Listed here are 11 crystals of three elements together with their volume per atom and effective hole mass, each obtained from an r2SCAN calculation in the unnamed code.

\begin{tabular}{lrrr}
\hline
crystal & structure & volume per atom (Å³) & hole mass (mₑ) \\
\hline
ScCoO3 & R-3c & 9.4 & 1.875 \\
ZnMoN2 & P6\_3/mmc & 9.8 & 0.795 \\
B4P3N & R3m & 10.3 & 0.308 \\
In2Sn2O7 & Fd-3m & 12.2 & 0.896 \\
CaAg2O2 & I4\_1/amd & 15.3 & 0.541 \\
WPbO4 & I4\_1/amd & 17.3 & 0.732 \\
Al2In3P5 & R3m & 23.6 & 0.272 \\
InTlS2 & I222 & 26.2 & 0.554 \\
In3AsP2 & Cc & 26.6 & 0.122 \\
MgSiSb2 & I-42d & 30.2 & 0.196 \\
ZnIn2Te4 & I-4 & 34.3 & 0.250 \\
\hline
\end{tabular}

The effective hole mass and the volume per atom largely move against each other, and a smaller volume per atom is found mostly among the crystals whose effective hole mass is larger. Among the crystals that break the pattern are WPbO4 and B4P3N, where a larger effective hole mass for WPbO4 (0.732 mₑ against 0.308 mₑ) goes with a larger volume per atom (17.3 Å³ against 10.3 Å³). Separating out the 4 crystals that contain oxygen gives a mean volume per atom of 13.6 Å³ for that group and 23.0 Å³ for the remainder. At 34.3 Å³, the volume per atom of ZnIn2Te4 is the largest listed, whereas that of ScCoO3, at 9.4 Å³, is the smallest.